Here we collect calculated values of the band gap, electron affinity and surface energy for 17 films that contain zinc. Every value comes from PBE calculations run in CP2K.

```
crystal          crystal structure    film  band gap (eV)  electron affinity (eV)  surface energy (J/m²)
ZnSnO3(001)                   C2/m  18.0 Å            1.2                   6.389                   0.57
Zn2CdO3(010)                  Imm2  15.3 Å            0.6                   5.463                   0.82
InGaZnO4(11-20)                R3m   5.0 Å            1.1                   4.801                   1.07
ZnWO4(001)                    P2/c   7.5 Å            2.8                   4.777                   0.94
ZnSnAsP(11-20)                 R3m   8.3 Å            0.4                   4.605                   0.52
HfZnSb2(11-20)                 R3m   4.5 Å            0.6                   4.447                   0.23
Zn3SO2(100)                   Imm2   7.0 Å            1.8                   4.317                   0.50
ZnF2(001)                   rutile   7.9 Å            3.6                   4.192                   0.64
ZnSiN2(11-20)                 P3m1   9.2 Å            1.2                   4.079                   0.88
Zn4CdSe5(100)                I-4m2   8.2 Å            1.6                   4.063                   0.29
Mg2Zn3O5(100)                 C2/m  10.2 Å            1.2                   4.014                   0.98
CdZnS2(11-20)                  R3m   6.0 Å            2.0                   3.981                   0.37
Mg2ZnSi3N6(010)                 Cm   4.6 Å            1.1                   3.969                   1.31
Zn5TeS4(100)                 I-4m2   7.9 Å            1.4                   3.744                   0.33
HgZnTe2(11-20)                P3m1   4.5 Å            2.0                   3.462                   0.09
Na2ZnGeO4(010)                C2/m   7.6 Å            1.2                   3.100                   0.82
LaZnSbO(100)                P4/nmm   6.4 Å            0.2                   2.592                   0.67
```

Of the crystals listed, ZnF2(001) has the largest band gap (3.6 eV) and LaZnSbO(100) the smallest (0.2 eV). We find no clear pattern linking the band gap to the surface energy in this set.